For 15 crystals that contain tellurium, the minimum direct gap and density were calculated with r2SCAN+D3(BJ) using GPAW 26.7.0, and the results are collected in the table. The mean atomic mass was taken from the chemical formula and was not calculated.

| crystal | structure | mean atomic mass (u) | minimum direct gap (eV) | density (g/cm³) |
|---|---|---|---|---|
| Ga5In3Te3Se5 | P3m1 | 92 | 0.251 | 5.4 |
| Sc2Te2S | Cm | 75 | 0.335 | 4.7 |
| GaTlTeSe | R3m | 120 | 0.344 | 6.7 |
| Hf2TeSeS2 | Pm | 105 | 0.425 | 6.9 |
| In4TeSe2S | P3m1 | 97 | 0.648 | 5.4 |
| Bi2Te3 | R-3m | 160 | 0.654 | 7.7 |
| CdCu2SiTe4 | I-42m | 97 | 0.806 | 5.9 |
| CdTe | P3_121 | 120 | 0.830 | 6.5 |
| GaTe | P6_3/mmc | 99 | 1.189 | 5.4 |
| GaTe | C2/m | 99 | 1.338 | 5.4 |
| W2TeSeS2 | P3m1 | 106 | 1.364 | 8.8 |
| BiTeCl | P6_3mc | 124 | 1.512 | 6.3 |
| Al2TeSe | P-6m2 | 65 | 1.701 | 3.9 |
| As4TeSeS4 | Imm2 | 63 | 1.851 | 3.7 |
| MgTe | wurtzite | 76 | 3.267 | 3.8 |

Crystals with a higher mean atomic mass mostly had a higher density as well. Against this tendency, BiTeCl had a higher mean atomic mass than Hf2TeSeS2 (124 u against 105 u) but a density that was lower (6.3 g/cm³ against 6.9 g/cm³). The volume per atom explained the result: 32.9 Å³ for BiTeCl against 25.3 Å³ for Hf2TeSeS2. This difference more than made up for the heavier atoms of BiTeCl, so BiTeCl was the less dense crystal. The density ranged from 3.7 g/cm³ for As4TeSeS4 to 8.8 g/cm³ for W2TeSeS2, so these two crystals had the lowest and the highest density in the set.